### Data for sheets that contain germanium: calculated work function, mean nearest-neighbour distance, layer spacing and energy above the bulk

The following data cover 6 sheets that contain germanium. For each, the table gives the work function, mean nearest-neighbour distance, layer spacing and energy above the bulk, calculated with rev-vdW-DF2 in VASP.

| crystal | form | work function (eV) | mean nearest-neighbour distance (Å) | layer spacing (Å) | energy above the bulk (J/m²) |
|---|---|---|---|---|---|
| Ga2GePbTe2 | 2 layers | 4.627 | 2.626 | 11.8773 | 0.257 |
| Al2Ge2S5 | 2 layers | 5.536 | 2.516 | 15.1370 | 0.292 |
| GeSe2 | 4 layers | 5.770 | 2.587 | 6.0990 | 0.327 |
| ZnGeSb2 | 2 layers | 4.627 | 2.780 | 5.4660 | 0.601 |
| VGe2As | 3 layers | 4.704 | 2.505 | 6.7087 | 0.701 |
| SiGe2 | 3 layers | 4.677 | 2.711 | 5.3614 | 0.789 |

Broadly, the work function moves against the mean nearest-neighbour distance: a larger mean nearest-neighbour distance mostly goes with a smaller work function. GeSe2 and VGe2As show an exception. The mean nearest-neighbour distance is larger for GeSe2 (2.587 Å, against 2.505 Å for VGe2As), yet the work function of GeSe2 is larger: 5.770 eV against 4.704 eV.